The following 15 crystals of three elements were calculated with revTPSS in VASP, and the table reports their volume per atom and effective hole mass. The mean atomic mass is not a calculated result but follows directly from the chemical formula.

| crystal | volume per atom (Å³) | hole mass (mₑ) | mean atomic mass (u) |
|---|---|---|---|
| NaLiS2 (P6_3/mmc) | 19.58 | 0.790 | 24 |
| InAlN2 (P3m1) | 13.07 | 0.318 | 42 |
| FeSbO3 (R3m) | 12.94 | 1.439 | 45 |
| Ca2Ta2O7 (Fd-3m) | 13.10 | 1.632 | 50 |
| AlInP2 (P-4m2) | 23.01 | 0.262 | 51 |
| HfGeO4 (P-42_1m) | 11.11 | 1.844 | 53 |
| NbCoSi (half-Heusler) | 14.47 | 0.573 | 60 |
| BiFeO3 (R3m) | 12.77 | 1.124 | 63 |
| In2CdS4 (spinel) | 23.45 | 0.941 | 67 |
| ScAuO2 (P6_3/mmc) | 13.94 | 0.645 | 68 |
| Yb4SO3 (Pm-3m) | 15.60 | 0.466 | 97 |
| Yb4S3O (Pm-3m) | 20.23 | 0.565 | 101 |
| Cd4Te3Se (P-43m) | 33.67 | 0.172 | 114 |
| NbTl3Se4 (I-43m) | 30.54 | 0.667 | 128 |
| SnPb4Te5 (I4/mmm) | 33.69 | 0.135 | 159 |

In general, the effective hole mass falls as the volume per atom rises, though not in every case. One departure concerns In2CdS4 and InAlN2. The volume per atom is 23.45 Å³ for In2CdS4 and 13.07 Å³ for InAlN2, while the effective hole mass is 0.941 mₑ and 0.318 mₑ respectively, so the effective hole mass of In2CdS4 is larger despite the larger volume per atom. A second departure is seen for NbTl3Se4 relative to Yb4SO3: the volume per atom of NbTl3Se4 is larger, 30.54 Å³ versus 15.60 Å³, whereas its effective hole mass is larger, 0.667 mₑ versus 0.466 mₑ. The 7 crystals that contain oxygen have a mean effective hole mass of 1.102 mₑ, compared with 0.482 mₑ for the others.